# Calculated net spin moment per atom, lattice parameter a and degree of spin polarisation near the Fermi level of crystals of space group Fm-3m that contain oxygen

Calculated net spin moment per atom, lattice parameter a and degree of spin polarisation near the Fermi level are given below for 13 crystals of space group Fm-3m that contain oxygen. All values were obtained with PBEsol using VASP. Whether each of these crystals can actually be made is not settled by such calculations. Some are known only on paper.

\begin{tabular}{lrrr}
\hline
crystal & net moment per atom (μB) & a (Å) & degree of spin polarisation (\%) \\
\hline
Sc2AlFeO6 & 0.10 & 7.2354 & 96.09 \\
Ca2FeCoO6 & 0.53 & 7.4125 & 61.19 \\
Sr2CrGeO6 & 0.20 & 7.6118 & 100.00 \\
La2CrNiO6 & 0.40 & 7.6501 & 99.98 \\
Ca2MgOsO6 & 0.14 & 7.7439 & 27.17 \\
La2TiVO6 & 0.16 & 7.7607 & 25.16 \\
La2TiCuO6 & 0.10 & 7.7807 & 95.06 \\
Ba2FeCoO6 & 0.62 & 7.7948 & 58.42 \\
Sr2ZrFeO6 & 0.20 & 7.8437 & 100.00 \\
Sr2HfCrO6 & 0.20 & 7.8764 & 100.00 \\
TaFeSn2O6 & 0.49 & 7.9367 & 3.39 \\
ZrRuPb2O6 & 0.20 & 8.0557 & 73.41 \\
Ba2HfRuO6 & 0.20 & 8.1075 & 92.43 \\
\hline
\end{tabular}

No clear trend links the net spin moment per atom to the lattice parameter a among these crystals. With nearly identical lattice parameter a (7.7607 Å for La2TiVO6, 7.7948 Å for Ba2FeCoO6), the two crystals still show a clear difference in net spin moment per atom: 0.16 μB and 0.62 μB respectively.